For 14 crystals of the Cu3Au type, the mean nearest-neighbour distance, formation energy and Fermi velocity given below were calculated with PBE, using GPAW.

\begin{tabular}{lrrr}
\hline
crystal & mean nearest-neighbour distance (Å) & formation energy (eV/atom) & mean Fermi velocity (×10⁵ m/s) \\
\hline
YZr3 & 3.2722 & 0.1284 & 3.538 \\
CeZr3 & 3.2529 & 0.1176 & 3.024 \\
ZrCd3 & 3.1177 & -0.1168 & 3.908 \\
NbAg3 & 2.9550 & 0.5698 & 1.750 \\
Pt3Pb & 2.9173 & -0.0925 & 2.657 \\
NbW3 & 2.8833 & 0.4825 & 3.424 \\
LiAl3 & 2.8493 & -0.1047 & 11.975 \\
NiAg3 & 2.8298 & 0.1870 & 4.688 \\
PtW3 & 2.8185 & 0.0021 & 6.058 \\
Pd3Ge & 2.7799 & -0.3710 & 2.503 \\
AlPt3 & 2.7721 & -0.6704 & 3.752 \\
NbRu3 & 2.7514 & -0.1354 & 4.618 \\
Ni3Sb & 2.6384 & -0.1326 & 2.539 \\
AlCu3 & 2.6151 & -0.1821 & 10.521 \\
\hline
\end{tabular}

The mean nearest-neighbour distance ranges from 2.6151 Å for AlCu3 to 3.2722 Å for YZr3. Crystals with a higher formation energy generally have a larger mean nearest-neighbour distance as well. Although NiAg3 has a higher formation energy than ZrCd3 (0.1870 eV/atom and -0.1168 eV/atom), its mean nearest-neighbour distance of 2.8298 Å is smaller than the 3.1177 Å of ZrCd3.